Listed here are 17 crystals that contain silicon with their density and band gap. All values were calculated with mBEEF in VASP 6.6.1.

\begin{tabular}{lrrr}
\hline
crystal & structure & density (g/cm³) & band gap (eV) \\
\hline
SiO2 & rutile & 4.28 & 6.59 \\
HfSiO4 & F-43m & 3.33 & 5.12 \\
Si5SnN8 & Pm & 3.92 & 3.50 \\
SiC & wurtzite & 3.25 & 2.85 \\
TiSiO4 & I-4m2 & 3.88 & 2.51 \\
SiPbO4 & I-4 & 4.55 & 2.35 \\
CaSiAsP & I2\_12\_12\_1 & 3.12 & 1.75 \\
Cd2SiSnP4 & I-4 & 4.40 & 1.68 \\
SiGe & Pmma & 3.96 & 0.75 \\
Si6Ge5C & P31m & 4.01 & 0.64 \\
Si7Sn & R3m & 3.03 & 0.32 \\
SiPbAs2 & I-42d & 6.29 & 0.00 \\
Zr2TaSi2 & P4/mbm & 8.05 & 0.00 \\
NiSi2 & fluorite & 4.95 & 0.00 \\
Zr2NbSi2 & P4/mbm & 6.30 & 0.00 \\
Zr2WSi2 & P4/mbm & 8.38 & 0.00 \\
WSi2 & I4/mmm & 10.11 & 0.00 \\
\hline
\end{tabular}

Although the density of Si5SnN8 (3.92 g/cm³) is close to that of SiGe (3.96 g/cm³), their band gap differs clearly, at 3.50 eV and 0.75 eV. Crystals with a higher density mostly have a smaller band gap. One case against the tendency: SiO2, with a higher density than Si7Sn (4.28 g/cm³ against 3.03 g/cm³), has a band gap of 6.59 eV, which is larger than the 0.32 eV of Si7Sn. An exception of the same kind is Si5SnN8 compared with CaSiAsP. Here Si5SnN8 has the higher density (3.92 g/cm³ against 3.12 g/cm³ for CaSiAsP), and its band gap is nevertheless larger (3.50 eV against 1.75 eV). The 4 crystals that contain oxygen have a mean band gap of 4.14 eV, while the others average 0.88 eV.